**Results for crystals with the bcc structure: volume per atom, density, Fermi velocity and density of states near the Fermi level**

Below you will find volume per atom, density, Fermi velocity and density of states near the Fermi level of 11 crystals with the bcc structure. The numbers come from rev-vdW-DF2 calculations run in VASP.

| crystal | volume per atom (Å³) | density (g/cm³) | mean Fermi velocity (×10⁵ m/s) | DOS within 0.2 eV of the Fermi level (states/eV per atom) |
|---|---|---|---|---|
| Ru | 13.934 | 12.04 | 3.69 | 1.96 |
| Ag | 17.316 | 10.34 | 13.81 | 0.28 |
| Mo | 15.550 | 10.25 | 7.95 | 0.63 |
| Co | 10.747 | 9.11 | 3.07 | 1.53 |
| Cu | 11.762 | 8.97 | 10.96 | 0.31 |
| Mn | 10.648 | 8.57 | 2.79 | 2.05 |
| Fe | 11.059 | 8.39 | 4.06 | 0.98 |
| Cr | 11.225 | 7.69 | 5.31 | 0.71 |
| V | 13.185 | 6.42 | 3.98 | 1.77 |
| Rb | 85.646 | 1.66 | 7.23 | 0.90 |
| Li | 20.405 | 0.56 | 8.37 | 0.48 |

The highest density of states near the Fermi level in the table belongs to Mn, at 2.05 states/eV per atom, and the lowest to Ag, at 0.28 states/eV per atom. In most cases a higher Fermi velocity goes along with a lower density of states near the Fermi level. Ru goes against this: its Fermi velocity is higher than that of Co (3.69 ×10⁵ m/s against 3.07 ×10⁵ m/s), yet its density of states near the Fermi level is higher (1.96 states/eV per atom against 1.53 states/eV per atom).